# Calculated Debye temperature, shear modulus, volume per atom and longitudinal speed of sound of crystals of space group P6/mmm

Each of the 10 crystals of space group P6/mmm in the table was calculated with PBE in VASP, and the rows give the resulting Debye temperature, shear modulus, volume per atom and longitudinal speed of sound.

```
crystal  elastic Debye temperature (K)  shear modulus (GPa)  volume per atom (Å³)  longitudinal speed of sound (km/s)
HgBi2                            114.7                 12.8                30.884                                2.32
CaAl2                            469.8                 37.7                22.786                                6.49
CaCu5                            335.4                 40.5                15.395                                4.73
Li3N                             761.9                 34.6                11.062                                8.76
ZrB2                             928.7                232.4                10.289                                9.51
HfB2                             709.4                243.1                 9.943                                7.20
MgB2                            1040.2                120.2                 9.598                               10.81
TaB2                             638.1                200.1                 9.236                                6.86
TiB2                            1204.7                256.4                 8.568                               11.53
VB2                             1133.5                242.0                 7.849                               10.89
```

In most pairs of crystals, the one with the larger volume per atom has the lower shear modulus. ZrB2 and MgB2 go against this tendency: ZrB2 has the larger volume per atom (10.289 Å³ against 9.598 Å³), yet its shear modulus is higher, 232.4 GPa against 120.2 GPa. Another case of this kind involves HfB2 and TaB2. Although HfB2 has the larger volume per atom of the two, 9.943 Å³ compared with 9.236 Å³, its shear modulus of 243.1 GPa is higher than the value of 200.1 GPa found for TaB2. If only the 6 crystals that contain boron are taken, the mean shear modulus is 215.7 GPa. For the crystals that remain it is 31.4 GPa.